Computed minimum direct gap and volume per atom of selected crystals of space group R-3m that contain bromine

The table below lists the minimum direct gap and volume per atom of 15 crystals of space group R-3m that contain bromine, as calculated with r2SCAN in VASP 6.6.1. The mean atomic mass is included for reference. It is derived from the composition, not calculated.

| crystal | minimum direct gap (eV) | mean atomic mass (u) | volume per atom (Å³) |
|---|---|---|---|
| Mg2SbBr | 0.79 | 63 | 26.7 |
| K2BrCl | 5.22 | 48 | 33.5 |
| Ca2BrN | 2.78 | 44 | 20.5 |
| In4Br7 | 2.70 | 93 | 36.2 |
| NaCuBr2 | 1.86 | 62 | 22.3 |
| NaAuBr2 | 1.42 | 95 | 25.2 |
| Ba2PBr | 1.51 | 96 | 37.6 |
| CuBiBr4 | 0.86 | 99 | 28.7 |
| Sr2BrN | 2.27 | 67 | 24.6 |
| Ga4Br7 | 2.45 | 76 | 32.0 |
| Li4BrN | 2.51 | 20 | 13.5 |
| Na5BrCl4 | 5.12 | 34 | 22.5 |
| Ba2BrN | 1.31 | 92 | 29.3 |
| Al4Br7 | 2.82 | 61 | 32.2 |
| LiAuBr2 | 1.70 | 91 | 22.7 |

The mean atomic mass and the minimum direct gap tend to move in opposite directions: where the mean atomic mass is higher, the minimum direct gap is mostly smaller. In4Br7 and Mg2SbBr illustrate that the relation is not strict: In4Br7 has the higher mean atomic mass of the two (93 u against 63 u), yet the larger minimum direct gap (2.70 eV against 0.79 eV).

The minimum direct gap ranges from 0.79 eV for Mg2SbBr to 5.22 eV for K2BrCl. In the series Ca2BrN 2.78 eV, Sr2BrN 2.27 eV, Ba2BrN 1.31 eV, in which one element is replaced by the next member of its group, the minimum direct gap decreases at every step.